The workflow computed minimum direct gaps for 10 crystals that contain zinc. It used PBE+D3(BJ) as the method and SIESTA as the program. The results are collected in the following table. PBE was used for an earlier relaxation of the crystal structures. Mean atomic masses are taken from the chemical formulas. They are not outputs of the calculations.

```
crystal	minimum direct gap (eV)	mean atomic mass (u)
ZnCd2Te3 (I-4m2)	0.809	112
Mg2ZnTe2S (P3m1)	0.696	67
Zn4CdTeS4 (R3m)	0.286	63
Zn2SeS (P3m1)	1.611	60
ZnS (R3m)	2.308	49
MgZn3Si2Sn2N8 (C2)	1.667	39
MgZn3O4 (Amm2)	1.457	36
Zn2SiO4 (I-42d)	2.822	32
MgZnO2 (R-3m)	2.179	30
Mg3ZnO4 (R-3m)	3.181	25
```

For Mg3ZnO4, the minimum direct gap is 3.181 eV. No other crystal in the table reaches this value. At the other end, Zn4CdTeS4 has the smallest minimum direct gap, 0.286 eV. The minimum direct gap and the mean atomic mass mostly move in opposite directions. Where the minimum direct gap is larger, the mean atomic mass is usually lower. The tendency does not hold for every pair. For ZnCd2Te3, the minimum direct gap is larger than for Zn4CdTeS4 (0.809 eV and 0.286 eV), but the mean atomic mass is higher (112 u and 63 u).